**Germanium-doped crystals that contain silicon: calculated density of states near the Fermi level, change in volume per atom and distance to the site's neighbours**

The table lists the density of states near the Fermi level, change in volume per atom and distance to the site's neighbours of 19 germanium-doped crystals that contain silicon. All values were calculated with PBEsol in the unnamed code.

| crystal | crystal structure | defect | DOS within 0.4 eV of the Fermi level (states/eV per atom) | change in volume (%) | mean distance to neighbours (Å) |
|---|---|---|---|---|---|
| HfCoNiSi2 | C2/m | Ge-doped, cell of 30 atoms | 0.6 | 0.647 | 2.2987 |
| HfNi2Si2 | I4/mmm | Ge-doped, cell of 45 atoms | 0.5 | 0.426 | 2.3077 |
| Si5C | I-4m2 | Ge-doped, cell of 54 atoms | 0.1 | 0.222 | 2.3161 |
| TiFe4Si3 | P4/mmm | Ge-doped, cell of 32 atoms | 0.4 | 0.762 | 2.3988 |
| Co3Si | P6_3/mmc | Ge-doped, cell of 24 atoms | 1.4 | 0.924 | 2.4555 |
| SiSn | Ama2 | Ge-doped, cell of 32 atoms | 0.4 | 0.301 | 2.4935 |
| CoSi2 | fluorite | Ge-doped, cell of 24 atoms | 0.2 | 3.918 | 2.5208 |
| Cr3Si | Pm-3n | Ge-doped, cell of 32 atoms | 0.7 | 0.536 | 2.5228 |
| Ti3WSi8 | Amm2 | Ge-doped, cell of 36 atoms | 0.4 | 0.575 | 2.5333 |
| Mo5Si3 | I4/mcm | Ge-doped, cell of 48 atoms | 0.6 | 0.340 | 2.5834 |
| TiTa2Si2 | P4/mbm | Ge-doped, cell of 30 atoms | 0.4 | 0.454 | 2.6178 |
| PdPtSi2 | P2_1/m | Ge-doped, −3% biaxial strain in the (010) plane, cell of 32 atoms | 0.2 | 0.411 | 2.6261 |
| MoSi2 | I4/mmm | Ge-doped, cell of 27 atoms | 0.1 | 0.652 | 2.6330 |
| HfTiSi2 | Pmn2_1 | Ge-doped, cell of 32 atoms | 0.3 | 0.431 | 2.6481 |
| HfTiW2Si4 | Pm | Ge-doped, cell of 32 atoms | 0.6 | 0.510 | 2.6499 |
| ZrHfSi2 | P2_1/m | Ge-doped, cell of 32 atoms | 0.3 | 0.382 | 2.7152 |
| TaNbWSi6 | P2 | Ge-doped, cell of 36 atoms | 0.3 | 0.468 | 2.8346 |
| TiTaSi4 | F222 | Ge-doped, cell of 36 atoms | 0.3 | 0.456 | 2.8417 |
| Nb3Si | Pm-3n | Ge-doped, cell of 32 atoms | 1.1 | 0.357 | 2.8549 |

The table shows no clear relation between the distance to the site's neighbours and the change in volume per atom. The mean distance to the site's neighbours is 2.7647 Å over the 3 crystals that contain tantalum. Over all other crystals it is 2.5349 Å.